Summary of density and shear modulus across crystals of space group P-3m1

You'll find 7 crystals of space group P-3m1 listed below together with their density and shear modulus, each calculated with PBE+D3(BJ) using GPAW.

```
crystal   density (g/cm³)  shear modulus (GPa)
Al2S3                 2.7                25.96
ZrTiS4                3.7                31.78
ZrSnS4                4.3                25.76
ZrTiSe4               5.7                29.15
CaMg2Bi2              5.8                24.86
Hf2Se3S               7.4                27.80
ReSeS                 9.2                30.34
```

There is no obvious link between the shear modulus and the density here. ReSeS has the highest density in the table, at 9.2 g/cm³, and Al2S3 the lowest, at 2.7 g/cm³. If you take the 3 crystals that contain selenium, their mean density comes to 7.4 g/cm³, against 4.1 g/cm³ for the remainder.